Listed below are 7 crystals that contain sulfur together with their density, band gap and maximum zone-centre phonon frequency without LO shift, as obtained from calculations with AM05 in VASP.

<table>
<tr><th>crystal</th><th>structure</th><th>density (g/cm³)</th><th>band gap (eV)</th><th>max. phonon at Γ, no LO shift (cm⁻¹)</th></tr>
<tr><td>InTlSeS</td><td>R3m</td><td>7.09</td><td>0.18</td><td>222.76</td></tr>
<tr><td>NiS</td><td>NiAs type</td><td>5.93</td><td>0.00</td><td>288.71</td></tr>
<tr><td>SrMgS2</td><td>P4/mmm</td><td>3.19</td><td>1.62</td><td>300.33</td></tr>
<tr><td>AgGaS2</td><td>I-42d</td><td>4.76</td><td>1.03</td><td>345.76</td></tr>
<tr><td>CdS</td><td>rock salt</td><td>6.04</td><td>0.16</td><td>135.18</td></tr>
<tr><td>GaTlSeS</td><td>R3m</td><td>7.14</td><td>0.00</td><td>246.71</td></tr>
<tr><td>BaS2</td><td>C2/c</td><td>3.87</td><td>1.57</td><td>461.91</td></tr>
</table>

The data suggest an inverse link between density and maximum zone-centre phonon frequency without LO shift, in the sense that a lower maximum zone-centre phonon frequency without LO shift is mostly found together with a higher density. The trend does not hold for all pairs. The density of GaTlSeS is higher than that of CdS (7.14 g/cm³ against 6.04 g/cm³), but its maximum zone-centre phonon frequency without LO shift is higher (246.71 cm⁻¹ against 135.18 cm⁻¹). The crystals NiS and CdS have nearly the same density (5.93 g/cm³ and 6.04 g/cm³) but clearly different values of maximum zone-centre phonon frequency without LO shift (288.71 cm⁻¹ and 135.18 cm⁻¹).